I calculated the effective hole mass, effective electron mass and volume per atom of 7 crystals that contain nitrogen with LDA. The program used was SIESTA. The results are collected in the table. Volumes from LDA are usually a little smaller than measured ones. As a result, the densities are slightly too high.

| crystal | structure | hole mass (mₑ) | electron mass (mₑ) | volume per atom (Å³) |
|---|---|---|---|---|
| Li3N | P6/mmm | 1.3 | 0.37 | 10.8 |
| BN | Fmm2 | 0.9 | 0.45 | 8.6 |
| BN | wurtzite | 0.7 | 0.41 | 5.8 |
| YScGaN3 | P3m1 | 0.6 | 0.35 | 11.4 |
| AlGaIn2N4 | R3m | 0.3 | 0.10 | 12.9 |
| Ga3In2N5 | R3m | 0.2 | 0.08 | 12.8 |
| In3BN4 | P3m1 | 0.2 | 0.07 | 13.0 |

The largest volume per atom in the table belongs to In3BN4 (13.0 Å³). The smallest volume per atom belongs to BN (wurtzite) (5.8 Å³). Crystals with a larger effective electron mass tend to have a smaller volume per atom. This is a general trend and not a strict rule. The trend does not hold for BN (Fmm2) and BN (wurtzite). BN (Fmm2) has an effective electron mass of 0.45 mₑ, while BN (wurtzite) has 0.41 mₑ. However, BN (Fmm2) has a volume per atom of 8.6 Å³, which is larger than the 5.8 Å³ of BN (wurtzite). Of the crystals in the table, 3 contain indium. Their mean volume per atom is 12.9 Å³. The mean volume per atom of all others is 9.2 Å³.